Calculated band gap, maximum zone-centre phonon frequency without LO shift and minimum optical phonon frequency for crystals of space group Immm

All values of band gap, maximum zone-centre phonon frequency without LO shift and minimum optical phonon frequency in this table come from PBEsol calculations performed with VASP 6.6.1 on 10 crystals of space group Immm.

| crystal | band gap (eV) | max. phonon at Γ, no LO shift (cm⁻¹) | min. optical phonon at Γ (cm⁻¹) |
|---|---|---|---|
| Al2BN3 | 2.409 | 803 | -705.4 |
| Hf2SN2 | 2.002 | 678 | 93.8 |
| YAl2N3 | 1.261 | 652 | -209.9 |
| BaS2 | 0.819 | 470 | 96.5 |
| Sc2BN3 | 0.167 | 708 | -564.1 |
| NiCu2 | 0.000 | 246 | 166.1 |
| Ni2Au | 0.000 | 234 | 138.0 |
| Ta2VC3 | 0.000 | 708 | 143.6 |
| Ti2NbWO8 | 0.000 | 682 | -98.6 |
| Sc2AlSi2 | 0.000 | 432 | 156.9 |

The 4 crystals that contain nitrogen have a mean band gap of 1.460 eV, compared with 0.136 eV for the rest. In most cases, a larger band gap goes together with a lower minimum optical phonon frequency. This does not hold for Hf2SN2 compared with Sc2BN3. With a larger band gap, 2.002 eV versus 0.167 eV, Hf2SN2 nonetheless has a higher minimum optical phonon frequency, 93.8 cm⁻¹ versus -564.1 cm⁻¹. In the table of phonon frequencies, imaginary modes are listed as negative values. Their presence shows that the structure, as given, is not stable.